**Table of density of states near the Fermi level and outward shift of the neighbours for tungsten vacancies**

The table lists the density of states near the Fermi level and outward shift of the neighbours of 6 tungsten vacancies, as calculated with r2SCAN+D3(BJ) in the unnamed code.

| crystal | crystal structure | defect | DOS within 0.4 eV of the Fermi level (states/eV per atom) | mean outward shift of neighbours (Å) |
|---|---|---|---|---|
| WSiC2 | P3m1 | W vacancy (site 2 of 3), cell of 47 atoms | 0.3 | 0.095 |
| W2Te3Se | Pm | W vacancy (site 3 of 4), cell of 23 atoms | 0.4 | 0.048 |
| NbW3S8 | Pmm2 | W vacancy (site 2 of 3), cell of 23 atoms | 0.5 | 0.040 |
| WN | wurtzite | W vacancy, cell of 35 atoms | 0.5 | 0.053 |
| NbW2MoS8 | Pmm2 | W vacancy (site 2 of 2), cell of 23 atoms | 0.5 | 0.045 |
| Ta3W4 | R3 | W vacancy (site 2 of 2), cell of 34 atoms | 0.6 | −0.061 |

Values of outward shift of the neighbours extend from −0.061 Å, calculated for the W vacancy in Ta3W4, up to 0.095 Å, calculated for the W vacancy in WSiC2. A larger outward shift of the neighbours is in general accompanied by a lower density of states near the Fermi level. An exception is formed by the W vacancy in WN and the W vacancy in W2Te3Se: the W vacancy in WN has the larger outward shift of the neighbours (0.053 Å against 0.048 Å), yet its density of states near the Fermi level is higher (0.5 states/eV per atom against 0.4 states/eV per atom).